This section treats 12 films that contain germanium. The table gives their electron affinity, ionisation energy and minimum direct gap, each computed with LDA in VASP. A relaxation with PBEsol precedes these calculations and fixes the crystal structures.

\begin{tabular}{lrrrrr}
\hline
crystal & crystal structure & film & electron affinity (eV) & ionisation energy (eV) & minimum direct gap (eV) \\
\hline
SiGe(110) & zinc blende & 11.8 Å, H-capped & 3.7 & 4.59 & 0.89 \\
GeSnPbC(11-20) & P3m1 & 8.1 Å & 4.3 & 4.71 & 0.48 \\
Ge2SnTe2Se(010) & Cm & 8.3 Å & 4.4 & 4.72 & 0.31 \\
GeSn(110) & zinc blende & 6.5 Å, H-capped & 3.9 & 4.75 & 1.11 \\
Si5Ge(100) & Imm2 & 7.8 Å, H-capped & 3.7 & 4.82 & 1.08 \\
GeSnTeS(11-20) & R3m & 8.2 Å & 4.3 & 4.91 & 0.76 \\
Ge3TeSeS(010) & Cm & 7.9 Å & 4.3 & 5.02 & 0.86 \\
Si2GeN4(010) & P2\_1/m & 7.4 Å & 5.1 & 6.12 & 1.02 \\
GeSe2(110) & I-42d & 8.1 Å & 4.8 & 6.20 & 1.44 \\
SiGeO4(100) & Pmn2\_1 & 8.3 Å & 6.2 & 7.20 & 1.04 \\
GeSnO4(010) & Cmmm & 6.6 Å & 6.7 & 8.02 & 1.33 \\
GeO2(0001) & P3\_221 & 9.5 Å & 5.2 & 8.56 & 3.48 \\
\hline
\end{tabular}

GeO2(0001) shows the largest minimum direct gap in the table (3.48 eV), while Ge2SnTe2Se(010) shows the smallest (0.31 eV). As a rule, though not without exception, the crystals with the larger minimum direct gap also show the higher ionisation energy. One exception concerns GeSn(110) and Ge3TeSeS(010): GeSn(110) has the larger minimum direct gap, 1.11 eV compared with 0.86 eV, but its ionisation energy, 4.75 eV, is lower than the 5.02 eV of Ge3TeSeS(010). The 3 crystals that contain oxygen have a mean minimum direct gap of 1.95 eV, the others one of 0.88 eV.